The following table gives the minimum direct gaps for 8 crystals that contain potassium. These values come from HSE06@PBE calculations carried out in GPAW. The crystal structures had been relaxed with PBEsol before these calculations. The mean atomic mass follows from the formula alone and does not depend on the calculations.

| crystal | mean atomic mass (u) | minimum direct gap (eV) |
|---|---|---|
| K2Se3 (Pnma) | 63.0 | 1.83 |
| CsKY2Cd2N4 (I-42m) | 63.1 | 2.06 |
| K2TaSbO6 (P4/mmm) | 47.7 | 3.01 |
| KNaHf4Bi2O12 (Pmm2) | 69.3 | 5.10 |
| KBiF6 (P4_2/mcm) | 45.3 | 5.22 |
| KBaF3 (cubic perovskite) | 46.7 | 6.68 |
| RbKAs2F12 (P-1) | 31.4 | 7.79 |
| KCaF3 (cubic perovskite) | 27.2 | 8.64 |

KCaF3 has the largest minimum direct gap in the table, and K2Se3 has the smallest minimum direct gap. The mean atomic mass mostly decreases as the minimum direct gap increases. KNaHf4Bi2O12 departs from this trend. Its minimum direct gap is larger than that of K2Se3 (5.10 eV against 1.83 eV), yet its mean atomic mass is higher (69.3 u against 63.0 u). Calculations of this kind do not show whether all of these crystals can be made, and some exist only on paper.